Computed volume per atom and maximum zone-centre phonon frequency without LO shift of crystals that contain germanium

Using UPET and PET-MAD-S 1.6, we determined the volume per atom and maximum zone-centre phonon frequency without LO shift of 16 crystals that contain germanium. The table summarizes these results.

```
crystal	volume per atom (Å³)	max. phonon at Γ, no LO shift (cm⁻¹)
SiGeSn2 (Pmm2)	27.99	338
Zr2Ge2PF (P4mm)	17.00	341
GePb (zinc blende)	32.28	189
ZnAu2GeTe2Se2 (P1)	27.49	256
Nb2Ge2BiSb (P4mm)	19.78	233
ZnCu2GeS4 (Ama2)	18.89	378
ZnAlGe (P4mm)	17.46	287
VPdGe (P4/nmm)	14.74	302
Ge11Sn (P3m1)	24.06	284
Mo2Si3Ge (Amm2)	13.71	397
SiGe5N8 (R-3m)	9.57	871
LaAl2Ge2 (P-3m1)	22.42	296
Hf3Ge3N8 (Pm)	14.25	905
TiGe (P6_3/mmc)	21.76	340
Ge3Sn5Pb2 (Cm)	32.76	238
Hf3Ge3N8 (R3)	13.26	836
```

The data showed a general tendency for the volume per atom to be smaller where the maximum zone-centre phonon frequency without LO shift was higher. The tendency did not hold for SiGeSn2 compared with Nb2Ge2BiSb: with a higher maximum zone-centre phonon frequency without LO shift (338 cm⁻¹ against 233 cm⁻¹), SiGeSn2 had a larger volume per atom, 27.99 Å³ against 19.78 Å³.

The trend was likewise not followed by ZnCu2GeS4 relative to VPdGe. The maximum zone-centre phonon frequency without LO shift was 378 cm⁻¹ for ZnCu2GeS4 and 302 cm⁻¹ for VPdGe, while the volume per atom was 18.89 Å³ for ZnCu2GeS4 and 14.74 Å³ for VPdGe, so a higher maximum zone-centre phonon frequency without LO shift was paired with a volume per atom that was larger. The volume per atom ranged from 9.57 Å³ for SiGe5N8 to 32.76 Å³ for Ge3Sn5Pb2. The volume per atom of SiGeSn2 (27.99 Å³) and that of Zr2Ge2PF (17.00 Å³) differed clearly, although their maximum zone-centre phonon frequency without LO shift was nearly the same, at 338 cm⁻¹ and 341 cm⁻¹.

It should be kept in mind that such calculations did not determine whether each of these crystals can be made, as some are purely hypothetical.